## Computed Debye temperature, formation energy and shear modulus for crystals that contain manganese

Here are 11 crystals that contain manganese. We calculated their Debye temperature, formation energy and shear modulus with PET-OMat-S, using UPET.

```
crystal             elastic Debye temperature (K)  formation energy (eV/atom)  shear modulus (GPa)
LaMn4Ga8 (I4/mmm)                             339                      -0.266                   49
MnFe9PdPt (Pm)                                347                       0.035                   55
MnAl5Co2AuPt (Pm)                             349                      -0.529                   53
MnAlInNi (P4mm)                               383                      -0.195                   58
MnFeNi4Pt2 (Pmm2)                             391                      -0.200                   91
MnFeNiPt (Cmmm)                               405                      -0.135                  104
TaMnAlRh (F-43m)                              453                      -0.571                  118
MnFe2Ni (P4mm)                                479                       0.024                   92
Mn2ZnAl (P4/mmm)                              500                      -0.136                   82
MnFeCoNi (Pmm2)                               509                       0.022                  104
MnAlCo2 (P4_2/mmc)                            535                      -0.342                   95
```

Now compare the shear modulus with the Debye temperature. A higher shear modulus mostly comes with a higher Debye temperature. Here's an exception. The shear modulus of MnFeNiPt, 104 GPa, is higher than the 82 GPa of Mn2ZnAl. Even so, the Debye temperature of MnFeNiPt is lower: 405 K, where Mn2ZnAl has 500 K. Put TaMnAlRh and MnAlCo2 side by side as well. Shear modulus: 118 GPa for TaMnAlRh, 95 GPa for MnAlCo2. So TaMnAlRh is the one with the higher shear modulus. Debye temperature: 453 K for TaMnAlRh, 535 K for MnAlCo2. Here the Debye temperature of TaMnAlRh is the lower one.